Using PET-OMat-S+D3(BJ) calculations run in UPET 0.3.1, the lattice parameter c and elastic constant C13 were determined for 7 crystals of space group P31m. The results are shown below.

```
crystal,c (Å),C13 (GPa)
Sc2Al3InN6,5.3657,109.86
In5BN6,5.4387,91.06
ScIn5N6,5.6938,86.17
AlGa3In2N6,5.3493,85.01
GaIn2B3P3N3,5.5477,53.17
Cd6TeS5,6.8876,39.46
Cd6Te5Se,7.4770,27.39
```

Of the crystals listed, Sc2Al3InN6 has the highest elastic constant C13 (109.86 GPa), while the lowest elastic constant C13 belongs to Cd6Te5Se (27.39 GPa). In these crystals, a higher elastic constant C13 generally goes along with a smaller lattice parameter c. A counterexample is provided by In5BN6, whose elastic constant C13 of 91.06 GPa is higher than the 85.01 GPa of AlGa3In2N6, while its lattice parameter c of 5.4387 Å is larger than that of AlGa3In2N6, which is 5.3493 Å. These calculations do not settle whether every crystal listed can be made, and some of them have so far existed only on paper.